We calculated the density of states at the Fermi level and density for 7 crystals of space group Pnma using PBEsol in the unnamed code, and the results are gathered in the table.

| crystal | DOS at the Fermi level (states/eV per atom) | density (g/cm³) |
|---|---|---|
| NiSi | 0.261 | 6.106 |
| GeTe | 0.119 | 6.280 |
| MnB | 0.595 | 6.765 |
| FeB | 0.818 | 7.177 |
| NiB | 0.391 | 7.337 |
| CoB | 0.101 | 7.702 |
| PtSi | 0.221 | 12.444 |

The density spans a range from 6.106 g/cm³ for NiSi up to 12.444 g/cm³ for PtSi, which mark the lowest and highest values in the set. Within this table, the density and the density of states at the Fermi level look unrelated.